## Computed band gap and effective hole mass of selected crystals with the fluorite structure

For 11 crystals with the fluorite structure, we calculated the band gap and effective hole mass with PBE, using FLEUR MaX-R8.1, and collect the results in the following table. All structures were taken from an earlier relaxation with PBEsol. Unlike the other columns, the mean atomic mass does not come from the calculations but simply from the formula. Calculated with PBE, band gaps usually come out smaller than in measurement.

| crystal | band gap (eV) | mean atomic mass (u) | hole mass (mₑ) |
|---|---|---|---|
| MgF2 | 6.48 | 21 | 2.0 |
| TiO2 | 1.14 | 27 | 0.6 |
| SrH2 | 0.84 | 30 | 0.3 |
| CaCl2 | 4.84 | 37 | 0.9 |
| ZrO2 | 3.39 | 41 | 0.7 |
| SrF2 | 7.03 | 42 | 2.2 |
| CdF2 | 3.12 | 50 | 2.7 |
| SrCl2 | 5.45 | 53 | 1.0 |
| BaF2 | 6.90 | 58 | 3.4 |
| BaCl2 | 5.66 | 69 | 1.2 |
| HfO2 | 3.85 | 70 | 0.7 |

The band gap ranges from 0.84 eV for SrH2 to 7.03 eV for SrF2. Looking down the table, one sees that the band gap mostly follows the effective hole mass: crystals with a larger effective hole mass usually have a larger band gap.

A comparison of CdF2 with SrCl2 runs against this tendency: CdF2 has a larger effective hole mass (2.7 mₑ against 1.0 mₑ), and yet its band gap, 3.12 eV, is smaller than the 5.45 eV of SrCl2. Averaged over the 4 crystals that contain fluorine, the band gap is 5.88 eV. For the others, the mean is 3.60 eV. The series TiO2 1.14 eV, ZrO2 3.39 eV, HfO2 3.85 eV differs in a single element, taken from successive rows of one group, and the band gap grows steadily along it.